Using r2SCAN in VASP 6.6.1, we calculate the minimum optical phonon frequency and transverse speed of sound for each of 11 crystals that contain titanium. The table shows the values.

| crystal | structure | min. optical phonon at Γ (cm⁻¹) | transverse speed of sound (km/s) |
|---|---|---|---|
| TiB2 | P6/mmm | 519 | 7.70 |
| MgTiN2 | I-42d | 274 | 4.42 |
| TiAl3 | Cu3Au type | 272 | 4.77 |
| TiInFeCo | F-43m | 232 | 3.52 |
| Ti3AlC | Pm-3m | 220 | 5.05 |
| TiTaRu2 | Heusler | 166 | 2.70 |
| TiGeO4 | Cmmm | 144 | 5.08 |
| TiGe2O6 | C2 | 97 | 2.16 |
| PbTiO3 | P4mm | 97 | 2.33 |
| TiPbBi2O6 | R3 | 83 | 1.19 |
| TiGeO4 | F-43m | -49 | 3.19 |

We see minimum optical phonon frequency and transverse speed of sound move together in most rows: a crystal with a higher minimum optical phonon frequency usually has a higher transverse speed of sound. MgTiN2 and TiGeO4 (Cmmm) go against this tendency. The minimum optical phonon frequency of MgTiN2 is higher (274 cm⁻¹ against 144 cm⁻¹), yet its transverse speed of sound is lower (4.42 km/s against 5.08 km/s). The transverse speed of sound is highest for TiB2, at 7.70 km/s, and lowest for TiPbBi2O6, at 1.19 km/s. The 5 crystals that contain oxygen have a mean transverse speed of sound of 2.79 km/s, the others one of 4.69 km/s.

The table reports each imaginary frequency with a minus sign, so any negative entry signals that the structure is unstable in this form.